**Density, formation energy, band gap and volume per atom of crystals that contain selenium**

This screening covered 6 crystals that contain selenium. Their density, formation energy, band gap and volume per atom were computed with r2SCAN in VASP 6.6.1 and are collected in the table.

```
crystal     structure  density (g/cm³)  formation energy (eV/atom)  band gap (eV)  volume per atom (Å³)
Ca5Se4S          Immm            3.552                      -2.342            2.5                25.632
LiScSe2      I4_1/amd            4.254                      -1.811            1.3                20.480
Al2GeSe         I-42d            3.609                      -0.437            1.5                23.644
MgAg2GeSe4       Ama2            5.010                      -0.426            0.0                26.040
Sn5Se4S          Immm            5.851                      -0.402            0.0                26.720
BiSbTe2Se          Cm            6.648                      -0.248            0.6                33.216
```

Where the band gap is larger, the density is usually lower. BiSbTe2Se goes against the trend when set beside MgAg2GeSe4. Its band gap is larger, 0.6 eV against 0.0 eV, while its density is higher, 6.648 g/cm³ against 5.010 g/cm³.